The following table holds 9 crystals that contain cobalt. For each of them the density of states near the Fermi level and degree of spin polarisation near the Fermi level were calculated with SCAN, and the program used was GPAW 26.7.0. We did not relax the structures with the same method: that step had already been done with PBE.

```
crystal       structure  DOS within 0.2 eV of the Fermi level (states/eV per atom)  degree of spin polarisation (%)
Li2HfCoP2         P-4m2                                                       0.24                               94
VFeCoGe           F-43m                                                       0.27                               90
Al3CoNiIr          P3m1                                                       0.28                               44
CoPt          CsCl type                                                       0.68                               72
MnCo4Ni3          P-4m2                                                       0.70                               53
Co4Ni3Mo          P-4m2                                                       0.76                               21
CoRh             P4/mmm                                                       1.02                               25
AlCoCu     half-Heusler                                                       1.06                               64
Co2IrRu          P4/mmm                                                       1.22                                9
```

Crystals with a higher density of states near the Fermi level mostly have a lower degree of spin polarisation near the Fermi level. AlCoCu and Al3CoNiIr go against this. Although AlCoCu has the higher density of states near the Fermi level of the two (1.06 states/eV per atom and 0.28 states/eV per atom), its degree of spin polarisation near the Fermi level of 64 % is higher than the 44 % of Al3CoNiIr. The density of states near the Fermi level is highest for Co2IrRu, at 1.22 states/eV per atom, and lowest for Li2HfCoP2, at 0.24 states/eV per atom.